For 7 crystals of space group R3m, the minimum direct gaps were calculated at the LDA level in FLEUR. The results are tabulated below. Structural relaxation had been done separately, with PBE. Unlike the other columns, the mean atomic mass came directly from the composition.

<table>
<tr><th>crystal</th><th>mean atomic mass (u)</th><th>minimum direct gap (eV)</th></tr>
<tr><td>Ga3InP4</td><td>56</td><td>0.68</td></tr>
<tr><td>AlInP2</td><td>51</td><td>1.23</td></tr>
<tr><td>KYTeS</td><td>72</td><td>2.02</td></tr>
<tr><td>InBSbP</td><td>70</td><td>0.51</td></tr>
<tr><td>KScTeS</td><td>61</td><td>1.22</td></tr>
<tr><td>Ti2AlNi2P</td><td>45</td><td>0.35</td></tr>
<tr><td>KLaTeS</td><td>84</td><td>2.10</td></tr>
</table>

As a rule, where the mean atomic mass was higher, the minimum direct gap was larger too. Against the tendency, InBSbP shows a higher mean atomic mass than AlInP2 (70 u vs. 51 u), while its minimum direct gap is smaller (0.51 eV vs. 1.23 eV).